Here are 10 crystals of four elements. The columns show formation energy, density and mean nearest-neighbour distance. These are calculated values. The method is rev-vdW-DF2, and the program is VASP 6.6.1. The mean atomic mass comes straight from the chemical formula. It is not part of the calculations.

```
crystal,formation energy (eV/atom),density (g/cm³),mean nearest-neighbour distance (Å),mean atomic mass (u)
GaInBN3 (P3m1),0.4041,5.39,1.9297,39.56
NbMo3SeS7 (Pm),-1.0346,5.14,2.4280,57.01
CdGeCS (Pmm2),0.2571,5.27,2.1316,57.28
WMo2SnS8 (P-6m2),-0.7328,5.49,2.4588,62.58
AlGaSbAs (R3m),-0.2178,4.57,2.5340,73.35
TaWMo2Se8 (Pmm2),-0.6754,7.89,2.5527,99.04
Ta2PtSnSe8 (P3m1),-0.5277,7.83,2.6180,108.95
Sn4Te6SeS (P3m1),-0.0731,6.32,2.9938,112.62
TiWMo2Te8 (P3m1),-0.2829,7.76,2.7446,120.37
Pt4Te5SeS2 (P3m1),-0.0503,9.32,2.6440,130.12
```

- Among these crystals, Sn4Te6SeS has the largest mean nearest-neighbour distance. GaInBN3 has the smallest one.
- There is a trend here. Where the mean atomic mass is higher, the mean nearest-neighbour distance is mostly larger as well.
- Not every pair fits. Pt4Te5SeS2 has the higher mean atomic mass, 130.12 u compared with 112.62 u for Sn4Te6SeS. Its mean nearest-neighbour distance, 2.6440 Å, is smaller than the 2.9938 Å of Sn4Te6SeS.